Density and Young's modulus of crystals that contain arsenic

This table gives calculated values of density and Young's modulus for 7 crystals that contain arsenic. The calculations were done with PET-OMAD-S in UPET. Bear in mind that the mean atomic mass needs no calculation of this kind, since it comes straight from the formula.

```
crystal           density (g/cm³)  mean atomic mass (u)  Young's modulus (GPa)
Nb2AsP (Imm2)               7.390                    73                    218
Nb5VAs2 (P-4m2)             8.655                    83                    206
AlAs (P4_2/mnm)             3.525                    51                     46
KNaMg2As2 (P4mm)            2.915                    43                     42
Cd2SiGeAs4 (I-4)            5.324                    78                     74
Al3AsP2 (I-4m2)             2.839                    36                    103
B4Sb2AsP (Cm)               5.449                    49                    218
```

Among the crystals in the table, 3 contain phosphorus. Their mean Young's modulus is 180 GPa, whereas the mean for the others is 92 GPa. The Young's modulus and the density tend to rise together in this table, although not without exception. Not every pair follows this. The density of Al3AsP2 (2.839 g/cm³) is lower than that of AlAs (3.525 g/cm³), even though Al3AsP2 has a higher Young's modulus, 103 GPa against 46 GPa.